For each of 6 crystals of space group P-3m1 that contain fluorine, the file records the volume per atom, density and band gap as calculated with WC using SIESTA 5.4.2.

| crystal | volume per atom (Å³) | density (g/cm³) | band gap (eV) |
|---|---|---|---|
| Li2AgF3 | 10.1 | 4.9 | 2.0 |
| Li2AgHF2 | 10.2 | 4.4 | 0.0 |
| Na2LiF3 | 11.1 | 2.7 | 6.7 |
| Al2InF9 | 13.9 | 3.4 | 5.0 |
| LuF3 | 13.9 | 6.9 | 6.9 |
| Cs2TiF6 | 18.0 | 4.4 | 5.0 |

There is no discernible trend connecting volume per atom with density in this set. To obtain the density, divide the mean atomic mass (in u) by the volume per atom (in Å³) and multiply by 1.6605, which gives the result in g/cm³. Across the set, density ranges from 2.7 g/cm³ for Na2LiF3 to 6.9 g/cm³ for LuF3. Users should expect the WC band gaps to be smaller, as a rule, than measured values.